**The volume per atom and density of crystals of space group Pmm2 that contain silicon as calculated**

This table holds calculated volume per atom and density for 10 crystals of space group Pmm2 that contain silicon. I ran the calculations in VASP at the PBE level. Unlike the other columns, the mean atomic mass comes from the formula, not from the calculations.

\begin{tabular}{lrrr}
\hline
crystal & volume per atom (Å³) & density (g/cm³) & mean atomic mass (u) \\
\hline
Si8O15 & 8.35 & 4.019 & 20.20 \\
Si3Ge & 21.16 & 3.078 & 39.22 \\
In2SiS & 25.05 & 4.803 & 72.45 \\
Si4Se3 & 26.59 & 3.116 & 49.89 \\
Si3C4 & 15.38 & 2.041 & 18.90 \\
Al3Si2N3 & 12.58 & 2.956 & 22.39 \\
Si3C2 & 10.64 & 3.380 & 21.66 \\
TiNi3Si4 & 12.87 & 5.424 & 42.04 \\
Ti3NiSi4 & 14.31 & 4.564 & 39.33 \\
RbZr2Si3 & 24.62 & 3.958 & 58.70 \\
\hline
\end{tabular}

In most pairs of crystals, the one with the larger volume per atom also has the higher mean atomic mass. One deviation concerns Si3C4 and Al3Si2N3: with 15.38 Å³ against 12.58 Å³, Si3C4 has the larger volume per atom, yet its mean atomic mass, 18.90 u, is lower than the 22.39 u of Al3Si2N3. The tendency likewise fails for Si3Ge and TiNi3Si4. With 21.16 Å³, Si3Ge has the larger volume per atom of the two (TiNi3Si4: 12.87 Å³), and still its mean atomic mass of 39.22 u is lower than the 42.04 u of TiNi3Si4. The volume per atom of Si4Se3, 26.59 Å³, is the largest in the table, and that of Si8O15, 8.35 Å³, is the smallest.